For each of 20 single layers, the electron affinity and minimum direct gap were calculated with PBE using GPAW and are given in the table below. Structural relaxation was done separately, with PBEsol, prior to these calculations.

| crystal | electron affinity (eV) | minimum direct gap (eV) |
|---|---|---|
| GeSiO3 | 1.53 | 4.65 |
| BePO3 | 3.37 | 3.74 |
| SnO | 2.17 | 3.29 |
| InClO | 4.85 | 3.04 |
| NaNbCl6 | 5.32 | 2.36 |
| GaIn2Se3 | 4.18 | 1.85 |
| GaIn2Te3 | 3.73 | 1.65 |
| Pt2SnSe6 | 4.37 | 1.35 |
| Bi2Se3 | 4.40 | 1.23 |
| BiSb3Te2Se4 | 4.64 | 1.14 |
| As2Te3 | 3.67 | 0.97 |
| MgIn2Se4 | 4.23 | 0.86 |
| ZrSn2Se6 | 5.50 | 0.83 |
| In2SbAsTe3Se3 | 4.91 | 0.75 |
| Zr2SeS3 | 5.32 | 0.68 |
| Zr4Se3S5 | 5.27 | 0.61 |
| HfSe3 | 4.93 | 0.59 |
| BePTe3 | 4.45 | 0.36 |
| HfSn3Se6S2 | 5.74 | 0.24 |
| TiPtSe2S2 | 5.07 | 0.22 |

The minimum direct gap and the electron affinity tend to move in opposite directions. Where the minimum direct gap is larger, the electron affinity is mostly smaller. Compare NaNbCl6 and BePTe3. The minimum direct gap is 2.36 eV for NaNbCl6 and 0.36 eV for BePTe3, and the electron affinity is 5.32 eV for NaNbCl6 and 4.45 eV for BePTe3. The crystal with the larger minimum direct gap thus has the larger electron affinity, against the tendency.